### Formation energy, net spin moment per atom and band gap on the k-point mesh calculated for crystals of space group C222

The table contains 9 crystals of space group C222 together with their formation energy, net spin moment per atom and band gap on the k-point mesh, which were calculated with PBE+U in VASP 6.6.1. Zero stands for any gap under 0.1 eV. It should be kept in mind that calculations of this kind cannot tell whether every one of these crystals can be made. Some have only been proposed on paper.

```
crystal      formation energy (eV/atom)  net moment per atom (μB)  gap on the k-point mesh (eV)
Eu2Pd3IrSi4                       -0.78                      0.00                          0.00
FeAgGe2O6                         -1.65                      0.00                          1.71
Mn9CuAg2O16                       -1.69                      1.21                          0.00
Mn8Cd3CoO16                       -1.86                      0.11                          1.23
Mn7Cr4CoO16                       -2.13                      0.07                          1.24
Mn3ZnCr8O16                       -2.31                      0.18                          2.74
CrTlSi2O6                         -2.38                      0.00                          1.36
BaV2O6                            -2.71                      0.00                          2.90
Rb4MgFe3F12                       -2.98                      0.60                          3.41
```

I found that a larger band gap on the k-point mesh usually went together with a lower formation energy. An exception to this was FeAgGe2O6: its band gap on the k-point mesh (1.71 eV) was larger than that of Mn8Cd3CoO16 (1.23 eV), but its formation energy (-1.65 eV/atom) was higher than that of Mn8Cd3CoO16 (-1.86 eV/atom).